This table gathers calculated values of the density, net spin moment per atom, formation energy and mean nearest-neighbour distance for 10 crystals of space group I4/mmm that contain copper. All of them come from PBEsol calculations run in VASP.

| crystal | density (g/cm³) | net moment per atom (μB) | formation energy (eV/atom) | mean nearest-neighbour distance (Å) |
|---|---|---|---|---|
| Cs2CuCl4 | 3.872 | 0.076 | -1.425 | 2.68 |
| Nd2CuS4 | 5.664 | 0.854 | -1.461 | 2.48 |
| Gd2CuS4 | 6.109 | 1.994 | -1.421 | 2.46 |
| Ti3Cu4 | 7.008 | 0.054 | -0.135 | 2.56 |
| Pr2CuO4 | 7.594 | 0.499 | -2.761 | 2.16 |
| Zn2Ni5Cu | 9.177 | 0.129 | -0.117 | 2.49 |
| CoCu8 | 9.319 | 0.119 | 0.078 | 2.50 |
| Co2NiCu | 9.379 | 0.948 | 0.110 | 2.43 |
| Ni2Cu2Ru | 10.010 | 0.217 | 0.178 | 2.47 |
| Ni2Cu2Ir | 12.425 | 0.218 | 0.145 | 2.47 |

Among all entries, Cs2CuCl4 shows the largest mean nearest-neighbour distance and Pr2CuO4 the smallest mean nearest-neighbour distance, with values of 2.68 Å and 2.16 Å respectively. For most pairs of crystals in the table, the one whose mean nearest-neighbour distance is larger has the smaller net spin moment per atom.

The tendency does not hold for Gd2CuS4 and Pr2CuO4. Here the crystal with the larger mean nearest-neighbour distance is Gd2CuS4 (2.46 Å against 2.16 Å), but the net spin moment per atom of Gd2CuS4 (1.994 μB) is larger than that of Pr2CuO4 (0.499 μB). The comparison of Gd2CuS4 with Ni2Cu2Ir shows that nearly equal mean nearest-neighbour distance (2.46 Å against 2.47 Å) can come with a clearly different net spin moment per atom (1.994 μB against 0.218 μB).